For 16 crystals that contain barium, the table gives the volume per atom and density as calculated with PET-OMat-S in UPET. Mean atomic masses are taken from the formulas, not from the calculations.

| crystal | structure | mean atomic mass (u) | volume per atom (Å³) | density (g/cm³) |
|---|---|---|---|---|
| BaZrB2O6 | R-3 | 34.6 | 13.59 | 4.23 |
| BaMoP2O8 | C2/m | 35.3 | 14.92 | 3.92 |
| BaTi2PbO6 | Pmc2_1 | 53.6 | 13.31 | 6.69 |
| Ba4ZrHfTi2O12 | I4/mmm | 55.3 | 14.06 | 6.54 |
| BaZrFe4P4 | C2/m | 57.6 | 15.15 | 6.31 |
| Ba2TaAlO6 | Fm-3m | 57.9 | 13.06 | 7.36 |
| Ba2NbSnO6 | P4/mmm | 58.2 | 14.85 | 6.51 |
| Ba2ScTaO6 | Fm-3m | 59.7 | 14.37 | 6.89 |
| BaSn2PbO6 | I-42m | 67.8 | 14.37 | 7.83 |
| Ba2SrO3 | Cmcm | 68.4 | 20.11 | 5.65 |
| Ba2Mg3Zr2Co2 | P2/m | 72.0 | 25.45 | 4.70 |
| Ba3PN | Pm-3m | 91.4 | 32.41 | 4.68 |
| BaMnBiP | I4/mmm | 108.1 | 27.52 | 6.52 |
| Ba6In5N | R-3c | 117.7 | 37.18 | 5.26 |
| Ba3Hg3As2P | P-6 | 132.7 | 29.66 | 7.43 |
| BaAu2Sn2 | P4/nmm | 153.7 | 27.24 | 9.37 |

- The volume per atom ranges from 13.06 Å³ for Ba2TaAlO6 to 37.18 Å³ for Ba6In5N.
- The crystals with a higher mean atomic mass mostly also have a larger volume per atom.
- One exception is Ba2TaAlO6, whose mean atomic mass (57.9 u) is higher than that of BaMoP2O8 (35.3 u) while its volume per atom (13.06 Å³) is smaller than that of BaMoP2O8 (14.92 Å³).
- BaSn2PbO6 and BaZrFe4P4 also run counter to the trend, with mean atomic mass values of 67.8 u and 57.6 u but volume per atom values of 14.37 Å³ and 15.15 Å³, respectively, i.e., a higher mean atomic mass but a smaller volume per atom for BaSn2PbO6.
- Crystals that contain oxygen (9 in the table) average 14.74 Å³ in volume per atom, the others 27.80 Å³.